## Density, volume per atom and minimum direct gap for a set of crystals that contain barium

Calculated with PBE in SIESTA, the density, volume per atom and minimum direct gap of 10 crystals that contain barium are summarized in the following table.

| crystal | structure | density (g/cm³) | volume per atom (Å³) | minimum direct gap (eV) |
|---|---|---|---|---|
| Ba2SrHf3O9 | P-3m1 | 7.87 | 14.7 | 3.8 |
| BaSrHf2O6 | Imm2 | 7.77 | 14.5 | 3.8 |
| BaLiLaHf3O9 | P3m1 | 7.43 | 14.3 | 3.4 |
| Ba3MgNb2O9 | P-3m1 | 6.01 | 14.1 | 2.9 |
| BaTiO3 | Amm2 | 5.75 | 13.5 | 2.8 |
| BaCu2S2 | I4/mmm | 5.56 | 19.6 | 0.6 |
| BaO2 | I4/mmm | 5.43 | 17.2 | 2.4 |
| BaI2 | Pnma | 4.96 | 43.7 | 3.9 |
| BaHgS2 | R-3m | 4.21 | 39.7 | 2.7 |
| BaCl2 | fluorite | 3.44 | 33.5 | 5.9 |

With few exceptions, the volume per atom is smaller where the density is higher. For Ba2SrHf3O9 and BaTiO3, the trend does not hold: the density is 7.87 g/cm³ for Ba2SrHf3O9 and 5.75 g/cm³ for BaTiO3, whereas the volume per atom is 14.7 Å³ and 13.5 Å³, respectively, so the volume per atom of Ba2SrHf3O9 is larger. Heavier atoms on average (69 u against 47 u) make Ba2SrHf3O9 the denser of the two, although its volume per atom is larger than that of BaTiO3. This follows from density being the mean atomic mass over the volume per atom. In BaSrHf2O6 and Ba3MgNb2O9 we find one more exception: BaSrHf2O6 has the higher density (7.77 g/cm³ vs. 6.01 g/cm³), while its volume per atom is larger (14.5 Å³ vs. 14.1 Å³). The higher density of BaSrHf2O6 compared with Ba3MgNb2O9, despite its larger volume per atom, follows from its mean atomic mass of 68 u against 51 u. As density equals mean atomic mass over volume per atom, the heavier atoms account for the difference. Ba2SrHf3O9 shows the highest density in the set, 7.87 g/cm³, and BaCl2 the lowest, 3.44 g/cm³.